For 10 crystals that contain oxygen, formation energy and net spin moment per atom were calculated with PBE+U in VASP 6.6.1 and are tabulated below.

```
crystal              formation energy (eV/atom)  net moment per atom (μB)
BaMn2Ni2O8 (R-3)                          -1.72                      0.00
Na3V3B2O12 (P31m)                         -2.40                      0.00
K2Nb4V2O13 (C2/m)                         -2.81                      0.00
Fe2Pb2O7 (Ima2)                           -1.35                      0.04
SrCo3Ru4O12 (Im-3)                        -1.57                      0.05
Ga6Ni2B4O17 (Cm)                          -2.32                      0.14
Y2MnBe2O7 (P-42_1m)                       -3.07                      0.25
BaTa2Cr2O9 (Cmc2_1)                       -2.92                      0.43
Rb4NaFeO4 (Pmmn)                          -1.44                      0.50
Mn3SnO8 (P6_3mc)                          -1.84                      0.75
```

The net spin moment per atom appears unrelated to the formation energy within this set.